**Crystals that contain oxygen: band gap, effective electron mass and mean nearest-neighbour distance**

For 12 crystals that contain oxygen, the band gap, effective electron mass and mean nearest-neighbour distance listed here come from calculations with r2SCAN, carried out in VASP.

| crystal | band gap (eV) | electron mass (mₑ) | mean nearest-neighbour distance (Å) |
|---|---|---|---|
| Hf2N2O (C2/c) | 2.5 | 0.8 | 2.0767 |
| SrLaInO4 (I4mm) | 3.3 | 0.7 | 2.1761 |
| TlCu7O4 (C2/m) | 0.8 | 0.2 | 1.9006 |
| K2CdSe2O6 (R-3m) | 4.4 | 0.7 | 1.9593 |
| KNaTa2O6 (P4/mmm) | 2.7 | 0.4 | 2.1495 |
| ZrHfGe2O8 (Amm2) | 1.6 | 0.3 | 1.9272 |
| GaPO4 (I-4) | 5.5 | 0.5 | 1.5804 |
| ZrGe3O8 (P-4m2) | 2.1 | 0.3 | 1.8664 |
| ZrSiGe2O6 (Pmm2) | 2.0 | 0.4 | 1.8503 |
| Zn2GePb2O8 (C2/m) | 0.8 | 0.2 | 1.9606 |
| HfSnO4 (P4/nbm) | 3.7 | 0.4 | 2.0305 |
| Si3GeO8 (C2/m) | 4.8 | 0.5 | 1.7743 |

There is a general trend linking the two properties. Crystals whose band gap is larger mostly have an effective electron mass that is larger too. Not every crystal follows suit. Although GaPO4 exceeds Hf2N2O in band gap, with 5.5 eV against 2.5 eV, its effective electron mass of 0.5 mₑ is smaller than that of Hf2N2O, which is 0.8 mₑ. The same kind of departure appears for Si3GeO8 and SrLaInO4. Here Si3GeO8 is the crystal with the larger band gap, at 4.8 eV rather than 3.3 eV, but its effective electron mass, 0.5 mₑ, is smaller than the 0.7 mₑ of SrLaInO4.

It is worth keeping in mind that such calculations do not reveal whether every one of these crystals can be synthesised. Some are known only as theoretical structures.